This table reports the density and volume per atom of 19 crystals that contain indium, calculated with PBE using ABINIT 10.8.3. Mean atomic masses were obtained from the formulas and are not outputs of the calculations. Volumes from PBE are usually slightly larger than measured, so the densities are slightly too low.

```
crystal      structure  density (g/cm³)  mean atomic mass (u)  volume per atom (Å³)
AlInBi2          P-4m2              6.3                139.94                 36.63
InSb              Pmmn              6.8                118.29                 28.92
In2SbAs            R3m              5.4                106.58                 33.03
AlIn3As4          Pmm2              5.0                 83.89                 27.98
Al3Ga2InAs6       P31m              4.4                 65.40                 24.49
In2O3             Pbcn              7.2                 55.53                 12.84
AlIn3N4             Pm              6.1                 53.43                 14.59
InCuO2            R-3m              6.1                 52.59                 14.22
In3BN4            P3m1              6.2                 51.41                 13.67
AlGa2InP4           Cm              3.8                 50.64                 22.23
Ga3InN4           P3m1              6.2                 47.50                 12.81
GaInCu2O4        P-3m1              6.1                 46.95                 12.80
YSc2InN4         I-4m2              5.7                 43.71                 12.75
InBPN             P3m1              5.0                 42.65                 14.14
InAlN2            R-3m              6.6                 42.45                 10.72
ScInO3             R3c              5.5                 41.55                 12.57
Al3InP4             Cm              3.0                 39.96                 22.15
Al3InP2N2           Pm              3.6                 35.72                 16.29
NaInSi2O6         C2/c              4.0                 29.00                 12.11
```

Crystals with a higher mean atomic mass tend to have a larger volume per atom as well. One deviation concerns In2O3 and Al3InP4, where the mean atomic mass is higher for In2O3 (55.53 u, compared with 39.96 u for Al3InP4) but the volume per atom of In2O3 (12.84 Å³) is smaller than that of Al3InP4 (22.15 Å³). Averaged over the 3 entries that contain arsenic, the volume per atom is 28.50 Å³, whereas the remaining crystals average 16.84 Å³. The smallest volume per atom is found for InAlN2 (10.72 Å³), the largest volume per atom for AlInBi2 (36.63 Å³).